This table holds calculated longitudinal speed of sound, bulk modulus and Young's modulus for 18 crystals that contain phosphorus, obtained with PET-OMat-S in UPET.

\begin{tabular}{lrrr}
\hline
crystal & longitudinal speed of sound (km/s) & bulk modulus (GPa) & Young's modulus (GPa) \\
\hline
BP (zinc blende) & 10.9 & 151.14 & 337.13 \\
Al4AsP3 (Pm-3m) & 6.7 & 87.96 & 118.64 \\
Sc2AlBP4 (Cm) & 6.5 & 75.04 & 76.96 \\
TaNbP2 (Pmm2) & 6.4 & 195.30 & 305.74 \\
MgCdSi2P4 (I-4) & 6.3 & 72.66 & 92.37 \\
Al6As5P (Pm) & 6.0 & 69.94 & 101.53 \\
Cr2W2P3N (P3m1) & 5.8 & 180.75 & 265.76 \\
SrLiAl2InP4 (P-42m) & 4.9 & 54.33 & 35.20 \\
Y3Sc3FeSbP (Pm) & 4.8 & 65.31 & 91.68 \\
MgSnAsP (I2\_12\_12\_1) & 4.7 & 48.76 & 65.04 \\
CaP2C (R-3m) & 4.6 & 29.18 & 16.91 \\
SrLiAlIn2P4 (P-42m) & 4.5 & 49.79 & 40.45 \\
Ga5Sb4P (R3m) & 4.1 & 47.83 & 73.37 \\
Ga4BiSbAsP (Cm) & 4.0 & 48.96 & 71.43 \\
Mn4P (Pm-3m) & 3.9 & 52.78 & 46.96 \\
In12BiSb2As3P6 (P1) & 3.9 & 46.17 & 61.72 \\
GaIn2As2P (Immm) & 3.9 & 60.46 & 63.34 \\
In5Sb4P (R3m) & 3.5 & 39.75 & 47.51 \\
\hline
\end{tabular}

Of all entries, the Young's modulus was highest for BP (337.13 GPa) and lowest for CaP2C (16.91 GPa). A higher bulk modulus tended to go with a higher Young's modulus. SrLiAl2InP4 and Ga5Sb4P went against this. SrLiAl2InP4 had the higher bulk modulus, 54.33 GPa against 47.83 GPa, but its Young's modulus, 35.20 GPa, was lower than the 73.37 GPa of Ga5Sb4P.